Table of minimum direct gaps for crystals of space group R3

We ran LDA calculations in FLEUR for 11 crystals of space group R3. The table shows the resulting minimum direct gaps. The crystal structures were relaxed beforehand with PBE. The column for mean atomic mass comes from the formula alone.

```
crystal    minimum direct gap (eV)  mean atomic mass (u)
ScAl2GaO6                     4.10                 26.46
ScAlGa2O6                     3.69                 30.74
Al2GaInO6                     3.03                 33.45
AlGa2InO6                     2.40                 37.72
Li2TaNbO6                     3.49                 38.37
LuAl2GaO6                     3.66                 39.47
ScAl2BiO6                     2.98                 40.39
Sc2AlBiO6                     2.58                 42.19
ScIn3O6                       2.00                 48.54
TaNbCu2O6                     0.56                 49.69
MgSn2PbO6                     2.19                 56.49
```

Of all entries, ScAl2GaO6 has the largest minimum direct gap, 4.10 eV. TaNbCu2O6 has the smallest one, 0.56 eV. The mean atomic mass and the minimum direct gap tend to move in opposite directions. The tendency does not hold for LuAl2GaO6 compared with Al2GaInO6. LuAl2GaO6 has the higher mean atomic mass, 39.47 u against 33.45 u. Its minimum direct gap of 3.66 eV is still larger than the 3.03 eV of Al2GaInO6. The 7 crystals that contain aluminium have a mean minimum direct gap of 3.21 eV. The others average 2.06 eV.